**Point defects in crystals that contain nitrogen: defect formation energy and maximum gap near the Fermi level**

For 12 point defects in crystals that contain nitrogen, the table gives the defect formation energy and maximum gap near the Fermi level that PBEsol calculations in SIESTA yield.

| crystal | crystal structure | defect | defect formation energy (eV) | max. gap near the Fermi level (eV) |
|---|---|---|---|---|
| Ge2N2O | Cmc2_1 | O vacancy, cell of 29 atoms | 3.0 | 2.55 |
| AlN | wurtzite | N interstitial, −0.5% biaxial strain in the (0001) plane, cell of 37 atoms | 4.6 | 2.22 |
| Ga3AlN4 | P3m1 | Li interstitial, +3% biaxial strain in the (0001) plane, cell of 33 atoms | 2.5 | 1.99 |
| Si2GeN4 | P2_1/m | N interstitial, cell of 29 atoms | 4.3 | 1.64 |
| AlIn3N4 | P-43m | N vacancy, cell of 31 atoms | 2.3 | 1.49 |
| Sc2AlGa2N5 | R-3m | Ga-on-Al antisite, cell of 40 atoms | 2.3 | 1.16 |
| AlGaIn6N8 | P3m1 | N vacancy (site 1 of 4), cell of 31 atoms | 2.5 | 1.11 |
| Si3Ge3N8 | Cc | N-on-Si antisite (site 1 of 3), cell of 28 atoms | 8.1 | 1.07 |
| InAlN2 | Cm | H interstitial, +1% biaxial strain in the (10-10) plane, cell of 33 atoms | 1.3 | 0.95 |
| Si3GeSn2N8 | Pm | Si vacancy (site 3 of 3), cell of 27 atoms | 9.6 | 0.90 |
| YSc3InN5 | R3m | H interstitial, cell of 31 atoms | 0.6 | 0.41 |
| Sc3AlN4 | Pmmm | Al vacancy, +0.75% biaxial strain in the (100) plane, cell of 31 atoms | 7.5 | 0.35 |

We find no clear pattern between the maximum gap near the Fermi level and the defect formation energy in these crystals. If we average over the 3 crystals that contain scandium, we obtain a maximum gap near the Fermi level of 0.64 eV. The remaining crystals give 1.55 eV. Neutral defects are considered throughout, and the energies use the pure elements as the reservoir for exchanged atoms.